**Computed substitution energy, distance to the site's neighbours and change in volume per atom across cobalt-doped crystals**

Calculations with r2SCAN in the unnamed plane-wave code provided the substitution energy, distance to the site's neighbours and change in volume per atom of 9 cobalt-doped crystals, which are summarized in the table below.

```
crystal	crystal structure	defect	substitution energy (eV)	mean distance to neighbours (Å)	change in volume (%)
Bi	R-3m	Co-doped, cell of 32 atoms	2.568	2.85	-3.90
Ti2AlPt2P	R3m	Co-doped, cell of 24 atoms	1.086	2.43	-2.23
LaGa2PtIr	Cmme	Co-doped, cell of 30 atoms	2.199	2.39	-1.12
In3Pd2	P-3m1	Co-doped, cell of 30 atoms	1.734	2.83	-1.07
TiPt3	Cu3Au type	Co-doped, cell of 32 atoms	0.789	2.71	-1.03
Ti2Cu	I4/mmm	Co-doped, cell of 27 atoms	-0.055	2.75	-0.92
NbN	NiAs type	Co-doped, cell of 48 atoms	3.196	2.22	-0.53
ZnS	R3m	Co-doped, cell of 30 atoms	1.063	2.30	-0.31
NaTiO2	R3m	Co-doped, cell of 28 atoms	2.158	2.19	0.84
```

The substitution energy ranges from -0.055 eV for Co-doped Ti2Cu to 3.196 eV for Co-doped NbN. In this table, the substitution energy and the distance to the site's neighbours show no clear relation to each other. The 4 crystals that contain titanium have a mean substitution energy of 0.995 eV, the others one of 2.152 eV.